## Films with (110) faces, calculated electron affinity and band gap

For 7 films with (110) faces, electron affinity and band gap were calculated with TPSS using VASP 6.6.1 and are tabulated below. All calculations used structures relaxed earlier with r2SCAN.

| crystal | crystal structure | film | electron affinity (eV) | band gap (eV) |
|---|---|---|---|---|
| Na2PtH6(110) | Fm-3m | 7.7 Å | 2.317 | 4.081 |
| H4BrN(110) | P-43m | 11.2 Å | 1.569 | 4.054 |
| NaI(110) | rock salt | 11.3 Å | 2.124 | 3.518 |
| ZnSe(110) | zinc blende | 10.0 Å | 3.689 | 2.013 |
| LiInO2(110) | I4_1/amd | 4.6 Å | 3.710 | 1.222 |
| Cd2TeSe(110) | Pmn2_1 | 8.0 Å | 4.267 | 1.169 |
| InSb(110) | zinc blende | 4.7 Å | 3.663 | 1.137 |

As the electron affinity rises, the band gap mostly falls. Compared with InSb(110), LiInO2(110) has the larger electron affinity (3.710 eV against 3.663 eV), yet its band gap of 1.222 eV is larger than the 1.137 eV of InSb(110).